Here we collect 9 crystals of space group P3m1 that contain rhodium and their lattice parameter c, formation energy and mean nearest-neighbour distance. Every value was calculated with PBE, using Quantum ESPRESSO 7.5.

```
crystal  c (Å)  formation energy (eV/atom)  mean nearest-neighbour distance (Å)
Co2NiRh  8.209                        0.04                                 2.49
Al2NiRh  8.133                       −0.26                                 2.46
AgRhIr2  9.189                        0.15                                 2.71
FeNi2Rh  8.275                        0.04                                 2.52
Co2AgRh  8.704                        0.19                                 2.53
NiRhRu2  8.405                        0.04                                 2.59
AgRhRu2  9.139                        0.19                                 2.66
Cu2AgRh  8.838                        0.13                                 2.61
NiPt2Rh  8.891                        0.04                                 2.62
```

- On the whole, the lattice parameter c and the mean nearest-neighbour distance go up together: a larger lattice parameter c tends to come with a larger mean nearest-neighbour distance.
- Co2AgRh and NiRhRu2 go the other way. Although the lattice parameter c of Co2AgRh (8.704 Å) is larger than that of NiRhRu2 (8.405 Å), the mean nearest-neighbour distance of Co2AgRh (2.53 Å) is smaller than that of NiRhRu2 (2.59 Å).
- Of all crystals in the table, AgRhIr2 has the largest mean nearest-neighbour distance (2.71 Å) and Al2NiRh the smallest mean nearest-neighbour distance (2.46 Å).